Volume per atom and density of crystals that contain nitrogen

The table lists the volume per atom and density of 15 crystals that contain nitrogen, calculated with PBEsol in Quantum ESPRESSO.

| crystal | structure | volume per atom (Å³) | density (g/cm³) |
|---|---|---|---|
| Al4GaBN6 | P3m1 | 9.905 | 3.81 |
| GaBiN2 | R-3m | 12.904 | 9.87 |
| AlN | WC type | 8.854 | 3.84 |
| ZrHfV4N6 | C2/m | 9.641 | 8.00 |
| Ni2BrN | P-6m2 | 12.105 | 7.25 |
| Ga2C3N6 | R-3c | 11.453 | 3.42 |
| MgHf2ZnAl8N12 | Cm | 11.397 | 5.04 |
| GaIn5N6 | Cm | 14.678 | 6.86 |
| TiGaN2 | P4/mmm | 9.566 | 6.32 |
| Al4PN3 | Amm2 | 12.630 | 2.97 |
| Ti2CN | C2/m | 9.578 | 5.28 |
| Hf3VN4 | P4/mmm | 10.835 | 12.31 |
| Ca2BeN2 | I4/mmm | 14.183 | 2.74 |
| In4AsN3 | P-43m | 18.122 | 6.60 |
| Zr2TeN2 | P6_3/mmc | 16.310 | 6.88 |

Sorting the crystals by volume per atom reveals no clear pattern in the density. All densities here are computed as mean atomic mass over volume per atom. Mass is taken in u, volume in Å³, and the result is multiplied by 1.6605 to give g/cm³. The volume per atom is largest for In4AsN3 (18.122 Å³) and smallest for AlN (8.854 Å³).